Table of computed maximum instantaneous d-shell moment and maximum lasting d-shell moment for crystals of space group P-4m2

This table gives calculated values of the maximum instantaneous d-shell moment and maximum lasting d-shell moment for 8 crystals of space group P-4m2. The calculations used PBEsol+DMFT and were carried out in w2dynamics. Structural relaxation preceded these calculations and was performed with PBEsol. The DMFT results are for the paramagnetic state at 600 K. Unlike the other quantities, the mean atomic mass is determined by the formula alone and was not calculated.

```
crystal,max. instantaneous moment of a d shell (μB),max. lasting moment of a d shell (μB),mean atomic mass (u)
Ti2MnAl2FeNi2,1.791,0.476,47.2
Mn4GaCo2Si,3.068,2.718,54.4
Mn4Co2SiGe,3.139,2.828,54.8
Ti2MnAl2FePd2,1.859,0.735,59.2
Mn4Co2SiSn,3.331,3.080,60.6
Mn4Co2SiPb,3.319,3.062,71.6
Mn3Pt,3.278,2.945,90.0
CrPt2W5,2.184,0.889,170.2
```

The maximum instantaneous d-shell moment ranges from 1.791 μB for Ti2MnAl2FeNi2 to 3.331 μB for Mn4Co2SiSn. The sequence of the crystals is identical whether they are ordered by maximum lasting d-shell moment or by maximum instantaneous d-shell moment. The 4 crystals that contain silicon have a mean maximum instantaneous d-shell moment of 3.214 μB, while the remaining crystals have a mean of 2.278 μB.